The minimum direct gap and effective electron mass of 8 crystals that contain oxygen were calculated with mTASK in VASP, and the results are collected in the following table. We start from structures that had already been relaxed with HSE06. The mean atomic mass is fixed by the formula, so it is not among the calculated results.

| crystal | structure | mean atomic mass (u) | minimum direct gap (eV) | electron mass (mₑ) |
|---|---|---|---|---|
| LiScO2 | R-3m | 21.0 | 6.61 | 1.49 |
| NaScO2 | R-3m | 25.0 | 5.54 | 0.63 |
| BaTiO3 | Amm2 | 46.6 | 3.89 | 0.87 |
| KTaO3 | cubic perovskite | 53.6 | 3.89 | 0.43 |
| Ba3SnO4 | Amm2 | 74.3 | 3.66 | 0.92 |
| SrSnO3 | Imma | 50.9 | 3.41 | 0.33 |
| TaAgO3 | cubic perovskite | 67.4 | 3.09 | 0.44 |
| ScAuO2 | R-3m | 68.5 | 3.05 | 0.63 |

As a rule, though not without exceptions, a higher mean atomic mass goes together with a smaller minimum direct gap in this table. A case that runs against it is Ba3SnO4, whose mean atomic mass of 74.3 u exceeds the 67.4 u of TaAgO3, while its minimum direct gap of 3.66 eV is larger than the value for TaAgO3, 3.09 eV.